The mean nearest-neighbour distance and electron affinity given here for 14 films that contain nitrogen are results of PBEsol calculations run in Quantum ESPRESSO.

\begin{tabular}{lrrrr}
\hline
crystal & crystal structure & film & mean nearest-neighbour distance (Å) & electron affinity (eV) \\
\hline
YScInN3(110) & I4mm & 9.4 Å & 2.23 & 2.87 \\
Al2GaInN4(010) & Cm & 4.8 Å & 1.87 & 4.29 \\
Ga2In2AsPN2(11-20) & – & 7 Å, P at the surface & 2.15 & 4.46 \\
GaAl3N4(11-20) & P3m1 & 6.3 Å & 1.83 & 3.39 \\
AlGaInN3(010) & Cm & 6.5 Å & 1.89 & 4.30 \\
GaAlN2(010) & Pmc2\_1 & 5.4 Å & 1.83 & 3.53 \\
AlBN2(010) & Cm & 5.4 Å & 1.56 & 2.98 \\
Al2GaP2N(010) & – & 12 Å, N at the surface & 2.16 & 4.03 \\
YN(001) & rock salt & 9.7 Å & 2.33 & 3.07 \\
Sc2InN3(100) & C2/m & 9.6 Å & 2.17 & 3.86 \\
ScInN2(110) & – & 9 Å, Sc at the surface & 2.21 & 3.77 \\
Li4NCl(11-20) & R-3m & 5.4 Å & 1.98 & 1.62 \\
GaInN2(11-20) & P3m1 & 8.4 Å & 1.96 & 4.69 \\
YSc2N3(010) & Immm & 9.3 Å & 2.21 & 3.31 \\
\hline
\end{tabular}

GaInN2(11-20) has the largest electron affinity in the set, 4.69 eV, while Li4NCl(11-20) has the smallest electron affinity, 1.62 eV. The mean nearest-neighbour distance and the electron affinity appear unrelated across these crystals. A similar mean nearest-neighbour distance does not imply a similar electron affinity: Li4NCl(11-20) and GaInN2(11-20) have mean nearest-neighbour distances of 1.98 Å and 1.96 Å but electron affinities of 1.62 eV and 4.69 eV. The 7 crystals that contain gallium have a mean electron affinity of 4.10 eV. The others have a mean electron affinity of 3.07 eV.